Band gaps of crystals that contain tin

For 12 crystals that contain tin, the table gives band gaps as calculated with HSE06 in VASP. All structures come from an earlier relaxation with r2SCAN, a different method. Mean atomic masses are taken from the formula and are not results of the calculations.

```
crystal       structure  mean atomic mass (u)  band gap (eV)
ZnCu3SiSn3P8         C2                  55.5            0.0
Sr2SnO4            Cmce                  51.1            4.6
Si4GeSn            P3m1                  50.6            0.7
MgSnO3              R-3                  38.2            4.5
ZnSnO3              R-3                  46.4            3.3
ZnSnN2           Pca2_1                  53.0            0.8
Ag3Sn          P6_3/mmc                 110.6            0.0
GeSnSeS             R3m                  75.6            0.5
ZrTiSn2O6         Fm-3m                  47.3            2.7
SnO2           fluorite                  50.2            1.6
Sn7C              P-43m                 105.4            0.0
BeCu2SnSe4         Aem2                  71.3            0.0
```

With a mean atomic mass of 51.1 u and 50.2 u, Sr2SnO4 and SnO2 are close, but their band gap differs clearly, 4.6 eV against 1.6 eV. The mean atomic mass and the band gap tend to move in opposite directions: a crystal whose mean atomic mass is higher usually has a smaller band gap. Against the trend, the band gap of Sr2SnO4 (4.6 eV) is larger than that of ZrTiSn2O6 (2.7 eV), even though the mean atomic mass of Sr2SnO4 is higher, 51.1 u against 47.3 u. On average, the band gap is 3.3 eV for the 5 crystals that contain oxygen and 0.3 eV for the others.